**Table of minimum optical phonon frequency, maximum zone-centre phonon frequency without LO shift and mean nearest-neighbour distance for crystals that contain nitrogen**

The table below lists the minimum optical phonon frequency, maximum zone-centre phonon frequency without LO shift and mean nearest-neighbour distance of 14 crystals that contain nitrogen, all of which I calculated with PET-OMat-S in UPET.

```
crystal     structure  min. optical phonon at Γ (cm⁻¹)  max. phonon at Γ, no LO shift (cm⁻¹)  mean nearest-neighbour distance (Å)
B3AsN4          P-43m                            159.7                                   805                                 1.69
Cu3N        ReO3 type                             93.5                                   640                                 1.91
Cu4OsN4         P-43m                           -104.7                                   767                                 1.97
Y2Al5GaN8      P4/mmm                           -243.4                                   798                                 2.04
Al4In4P3N5         Pm                             56.8                                   695                                 2.08
Ti3Nb2WN6        Cmmm                           -212.1                                   622                                 2.14
TiMoN2         P4/mmm                           -287.2                                   456                                 2.14
Al4As2PN        P-42m                            107.5                                   476                                 2.17
ZrW2N3           Immm                           -151.5                                   688                                 2.17
Sc3AlN4          Pmmm                            -26.5                                   673                                 2.17
ZrWN2            Pmma                             88.1                                   544                                 2.23
Ti4AlCoN2       P-6m2                             79.8                                   573                                 2.24
Zr2NbCN2         P3m1                            119.8                                   594                                 2.26
Hf3CN2           Immm                            128.3                                   603                                 2.28
```

In this table the minimum optical phonon frequency and the mean nearest-neighbour distance show no clear relation. The highest minimum optical phonon frequency in the table belongs to B3AsN4 (159.7 cm⁻¹), the lowest to TiMoN2 (-287.2 cm⁻¹). Taking only the 3 crystals that contain titanium, I get a mean minimum optical phonon frequency of -139.8 cm⁻¹. For the rest the mean is 20.7 cm⁻¹.

The phonon frequencies below follow the usual convention: an imaginary frequency is printed as a negative number. A single negative value is enough to show that this form of the structure is not stable.